**Calculated outward shift of the neighbours and defect formation energy, point defects in crystals that contain nitrogen**

For 11 point defects in crystals that contain nitrogen I ran r2SCAN calculations in the unnamed plane-wave code. The table gives the resulting outward shift of the neighbours and defect formation energy.

```
crystal        crystal structure                                             defect  mean outward shift of neighbours (Å)  defect formation energy (eV)
Sc3AlIn2N6                  P31m                Al-on-In antisite, cell of 36 atoms                                -0.213                        -2.407
Zr2NbMoN4                   Pmm2                       Mo vacancy, cell of 31 atoms                                 0.153                         0.310
Sc4AlN5                     R-3m                       Al vacancy, cell of 39 atoms                                 0.118                         8.447
Sc8Al2GaInN12                P-1          N vacancy (site 6 of 6), cell of 23 atoms                                 0.060                         4.729
Ti2CN                       R-3m                        N vacancy, cell of 27 atoms                                 0.082                         2.804
Sc8N5                       R-3m         Sc vacancy (site 3 of 4), cell of 51 atoms                                 0.134                         5.071
Al3GaSbN3                      –  Al vacancy (site 3 of 3), sheet, cell of 31 atoms                                 0.200                         7.690
ZrHf2NbN4                   Cmmm                       Nb vacancy, cell of 31 atoms                                 0.056                         0.685
Al2GaN3                   Cmc2_1  Ga-on-Al antisite (site 2 of 2), cell of 48 atoms                                 0.049                         1.980
TaWN2                       Imm2                 Ta-on-W antisite, cell of 32 atoms                                 0.005                        -2.331
Zr3HfCN3                    Amm2                  N-on-C antisite, cell of 32 atoms                                 0.017                        -1.447
```

A higher defect formation energy tends to go with a larger outward shift of the neighbours, though not in every case. The N vacancy in Sc8Al2GaInN12 and the Mo vacancy in Zr2NbMoN4 go against this. The N vacancy in Sc8Al2GaInN12 has the higher defect formation energy (4.729 eV against 0.310 eV), yet its outward shift of the neighbours is smaller: 0.060 Å against 0.153 Å. Mean defect formation energy: 4.800 eV for the 3 crystals that contain gallium, 1.391 eV for the rest.